**Calculated band gap and effective electron mass for crystals of space group Pm that contain nitrogen**

For 10 crystals of space group Pm that contain nitrogen, we calculated the band gap and effective electron mass with PBEsol, using CP2K. The results are given below. The mean atomic mass follows from the formula alone and does not depend on the calculations.

```
crystal	mean atomic mass (u)	band gap (eV)	electron mass (mₑ)
ZrSi5N8	24.55	2.55	1.036
HfSi4GeN8	33.97	2.77	0.548
ZrSi2GeSn2N8	40.68	1.47	0.288
HfSn2N4	67.42	0.81	0.230
Zr3Si2GeN8	36.75	1.63	0.437
Si3Ge3N8	29.59	3.15	0.405
Si5PbN8	32.83	1.79	0.569
Ge2SnN4	45.71	0.91	0.180
HfSi3GeSnN8	40.44	1.97	0.355
ZrSn2N4	54.95	0.83	0.247
```

Where the band gap is larger, the mean atomic mass is usually lower. HfSi4GeN8 departs from this trend. Its band gap is larger than that of ZrSi5N8 (2.77 eV against 2.55 eV), yet its mean atomic mass is higher (33.97 u against 24.55 u). Values of the band gap lie between 0.81 eV, for HfSn2N4, and 3.15 eV, for Si3Ge3N8. For the 7 crystals that contain silicon, the mean band gap is 2.19 eV. The remaining crystals average 0.85 eV. Band gaps calculated with PBEsol are usually smaller than measured ones.